### Results for crystals that contain tin: mean nearest-neighbour distance and density

I've put the mean nearest-neighbour distance and density of 14 crystals that contain tin into the table below. The figures come from PBEsol calculations run in GPAW. The mean atomic mass isn't a calculated result, of course: it follows directly from the formula.

```
crystal                 mean atomic mass (u)  mean nearest-neighbour distance (Å)  density (g/cm³)
ZnIn2SnP4 (Pmm2)                       67.20                               2.4463            4.686
AlCuSn2P4 (I-4)                        56.48                               2.3470            4.294
ZnSnSeS (P3m1)                         73.78                               2.4838            4.911
Ge3SnTe4 (C2/m)                       105.88                               2.9506            6.537
GeSnSeS (R3m)                          75.59                               2.7287            5.530
Cs2SnPbBr2Cl4 (I4/mmm)                 89.33                               3.0155            4.127
NiCuAuSn (F-43m)                      109.48                               2.6989           12.013
MnNi6Sn (P4/mmm)                       65.73                               2.4904            9.402
SnS (P4_2/mmc)                         75.38                               2.6619            4.933
Ni2CuSn (R3m)                          74.91                               2.5456            9.677
SrSnS3 (R3m)                           60.50                               2.7333            4.298
HfNi4Sn (F-43m)                        88.66                               2.5438           11.154
Si2Ge3Sn3 (Pmm2)                       78.77                               2.5388            4.972
BaSrTiSnO6 (I-4)                       48.75                               2.1275            6.256
```

Of all the crystals here, Cs2SnPbBr2Cl4 has the largest mean nearest-neighbour distance (3.0155 Å) and BaSrTiSnO6 the smallest (2.1275 Å). If you compare two crystals, the one with the higher mean atomic mass usually has the larger mean nearest-neighbour distance as well. There are exceptions, such as Si2Ge3Sn3 compared with SrSnS3. The mean atomic mass is higher for Si2Ge3Sn3, at 78.77 u rather than 60.50 u, and yet the mean nearest-neighbour distance is smaller, at 2.5388 Å rather than 2.7333 Å.